## Density and mean nearest-neighbour distance for crystals that contain selenium

The table lists the density and mean nearest-neighbour distance of 9 crystals that contain selenium, calculated with SevenNet-0 in SevenNet.

| crystal | density (g/cm³) | mean nearest-neighbour distance (Å) |
|---|---|---|
| Li2NbSe2 (Fmm2) | 4.124 | 2.543 |
| SrTiSeO2 (Pmm2) | 4.488 | 2.196 |
| Sn2SeS3 (Ima2) | 4.497 | 2.629 |
| Ga2NiSe4 (I-42m) | 5.089 | 2.385 |
| ZnCd2HgSe4 (P3m1) | 5.860 | 2.619 |
| ZnCu2PbSe4 (I-42m) | 5.988 | 2.484 |
| NbTl3Se4 (I-43m) | 6.530 | 2.749 |
| BaAg2Se2 (I4/mmm) | 6.669 | 2.924 |
| ThSeO (P4/nmm) | 9.351 | 2.656 |

- The highest density in the table belongs to ThSeO (9.351 g/cm³), the lowest to Li2NbSe2 (4.124 g/cm³).
- Crystals with a higher density mostly have a larger mean nearest-neighbour distance as well.
- The tendency does not hold for ZnCu2PbSe4 and Sn2SeS3. With a density of 5.988 g/cm³ against 4.497 g/cm³, ZnCu2PbSe4 still has a mean nearest-neighbour distance of 2.484 Å, which is smaller than the 2.629 Å of Sn2SeS3.
- A further case is Ga2NiSe4 against Li2NbSe2: density of 5.089 g/cm³ for Ga2NiSe4 and 4.124 g/cm³ for Li2NbSe2, so Ga2NiSe4 has the higher density, whereas the mean nearest-neighbour distance of Ga2NiSe4 is smaller (2.385 Å against 2.543 Å).